r2SCAN calculations in the unnamed plane-wave code gave the density, volume per atom and formation energy listed here for 9 crystals of space group P3m1 that contain carbon. Mean atomic mass comes from the formula, not from the calculations.

```
crystal	mean atomic mass (u)	density (g/cm³)	volume per atom (Å³)	formation energy (eV/atom)
WC	97.9	12.85	12.7	0.47
Si5C	25.4	2.52	16.8	0.27
Si11C	26.7	2.39	18.6	0.16
HfSi5C6	32.6	4.83	11.2	-0.25
Hf3Ta3Al2C4	98.4	11.51	14.2	-0.80
Ta2Nb2CN3	75.2	11.32	11.0	-0.98
Nb4CN3	53.2	7.99	11.1	-0.99
TaV5CN5	43.1	7.92	9.0	-1.02
Zr2TaC2N	66.9	9.17	12.1	-1.20
```

Where the volume per atom is larger, the formation energy tends to be higher too. Zr2TaC2N goes against this: its volume per atom is larger than that of Ta2Nb2CN3 (12.1 Å³ against 11.0 Å³), yet its formation energy is lower (-1.20 eV/atom against -0.98 eV/atom). The 4 crystals that contain nitrogen have a mean volume per atom of 10.8 Å³, the others one of 14.7 Å³.